**Volume per atom, band gap and density for a set of crystals that contain calcium**

For 10 crystals that contain calcium, the volume per atom, band gap and density were calculated with WC using GPAW 26.7.0. The values are given below. The mean atomic mass in the table is not a result of the calculations but follows directly from the formula.

```
crystal   structure  volume per atom (Å³)  band gap (eV)  density (g/cm³)  mean atomic mass (u)
CaCo2S4      spinel                 17.89            0.8            3.796                    41
CaCl2          Pnnm                 27.50            5.4            2.234                    37
CaZnO2          R3m                 14.44            1.5            3.952                    34
KCaBi        P4/nmm                 39.93            1.0            3.994                    96
CaTaNO2        P4mm                 13.09            1.4            6.773                    53
SrCaF4       P4/mmm                 14.62            7.0            3.856                    34
Ca2CoWO6      Fm-3m                 11.67            0.0            5.962                    42
CaNiO2       P4/mmm                 11.16            0.0            4.864                    33
CaF2       fluorite                 13.21            7.3            3.270                    26
CaGa5         F-43m                 19.77            0.0            5.442                    65
```

The lowest density is obtained for CaCl2 (2.234 g/cm³) and the highest density for CaTaNO2 (6.773 g/cm³). A higher density mostly goes together with a smaller band gap in this table.

Exceptions exist, such as CaTaNO2 compared with CaNiO2. The density of CaTaNO2 (6.773 g/cm³) is higher than that of CaNiO2 (4.864 g/cm³), but its band gap (1.4 eV) is larger than 0.0 eV. The same is seen when CaZnO2 is compared with CaCo2S4. Although the density of CaZnO2 is higher (3.952 g/cm³ vs. 3.796 g/cm³), the band gap of CaZnO2 is larger, at 1.5 eV compared with 0.8 eV for CaCo2S4. Although the density is nearly equal for CaCo2S4 (3.796 g/cm³) and SrCaF4 (3.856 g/cm³), their band gap differs clearly: 0.8 eV against 7.0 eV. The 4 crystals that contain oxygen have a mean density of 5.388 g/cm³. For the remaining crystals it is 3.765 g/cm³.